### A table of crystals that contain lithium with their effective hole mass, band gap and effective electron mass

This table holds calculated effective hole mass, band gap and effective electron mass for 11 crystals that contain lithium. The method was PBE, run in CP2K 2026.2. Structural relaxation was done first, with PBEsol, not with the method used for the values here. Unlike the other values, the mean atomic mass is simply worked out from the formula. Measured band gaps are usually larger than those calculated with PBE.

\begin{tabular}{lrrrr}
\hline
crystal & hole mass (mₑ) & mean atomic mass (u) & band gap (eV) & electron mass (mₑ) \\
\hline
Sr2Li2TeC (Pmn2\_1) & 0.4 & 54.79 & 0.708 & 0.216 \\
NaLiH4N2 (Fdd2) & 1.2 & 7.75 & 2.263 & 0.453 \\
LiNbO3 (R-3c) & 1.8 & 29.57 & 2.548 & 0.570 \\
LiTa2AgO6 (R32) & 1.9 & 57.27 & 2.120 & 0.634 \\
Li2TaSbO6 (R-3) & 2.0 & 41.26 & 3.000 & 0.634 \\
Li8SiGeO8 (Amm2) & 2.8 & 15.79 & 4.633 & 0.639 \\
RbLiTaNbO6 (R3m) & 1.6 & 46.23 & 2.398 & 0.729 \\
KLiNb2Se4 (P-3m1) & 0.6 & 68.47 & 0.654 & 0.778 \\
NaLi4F5 (I4/mmm) & 2.3 & 14.57 & 7.966 & 0.848 \\
Li4AgF5 (I4/mmm) & 1.0 & 23.06 & 0.517 & 0.889 \\
LiSn2BiO6 (R3) & 1.7 & 54.93 & 1.897 & 1.014 \\
\hline
\end{tabular}

Crystals with a larger effective hole mass tend to have a larger band gap as well. The rule is not strict. LiTa2AgO6 and RbLiTaNbO6 break the pattern. With 1.9 mₑ against 1.6 mₑ, LiTa2AgO6 has the larger effective hole mass. Its band gap of 2.120 eV is smaller than the 2.398 eV of RbLiTaNbO6. Likewise, compare Li4AgF5 with Sr2Li2TeC. With 1.0 mₑ, Li4AgF5 has the larger effective hole mass, while Sr2Li2TeC has 0.4 mₑ. Still, the band gap of Li4AgF5 is smaller: 0.517 eV, whereas Sr2Li2TeC has 0.708 eV. The largest band gap belongs to NaLi4F5, with 7.966 eV. The smallest band gap belongs to Li4AgF5, with 0.517 eV.